For 10 crystals of space group Cm we collect here the formation energy and effective hole mass, obtained from calculations with r2SCAN in GPAW.

```
crystal     formation energy (eV/atom)  hole mass (mₑ)
YScIn2N4                        -0.972            0.57
B6AsP5                          -0.408            0.27
Y2AlIn3N6                       -0.738            0.73
Cd3HgSe2S2                      -0.655            0.29
AlGaIn2Sb4                      -0.249            0.08
In4BP5                          -0.224            0.17
YSc3Al2N6                       -1.717            0.94
Ti2SnPb3O9                      -2.202            0.66
ZrHfTi2O8                       -3.484            1.81
AlGa4As5                        -0.492            0.15
```

On the whole, the effective hole mass is smaller in crystals whose formation energy is higher, although not in every case. One exception is B6AsP5: its formation energy of -0.408 eV/atom is higher than that of AlGa4As5 (-0.492 eV/atom), but its effective hole mass, 0.27 mₑ, is larger than the 0.15 mₑ of AlGa4As5.